Table: mean nearest-neighbour distance and band gap of single layers that contain sulfur

Runs in GPAW with WC gave the mean nearest-neighbour distance and band gap of the 8 single layers that contain sulfur listed in the table.

| crystal | mean nearest-neighbour distance (Å) | band gap (eV) |
|---|---|---|
| Ga2SeS | 2.407 | 2.257 |
| Al2SeS | 2.383 | 1.994 |
| Zn2SeS | 2.457 | 0.000 |
| ReMoS4 | 2.381 | 0.000 |
| Al6Te3Se2S | 2.507 | 1.328 |
| In6TeSe3S2 | 2.606 | 1.768 |
| In2SeS | 2.578 | 1.750 |
| TiSn2Se3S3 | 2.519 | 0.000 |

Although the mean nearest-neighbour distance was almost equal for Al2SeS and ReMoS4 (2.383 Å, 2.381 Å), the band gap was 1.994 eV for Al2SeS and 0.000 eV for ReMoS4. No clear relation between the mean nearest-neighbour distance and the band gap was seen in this table.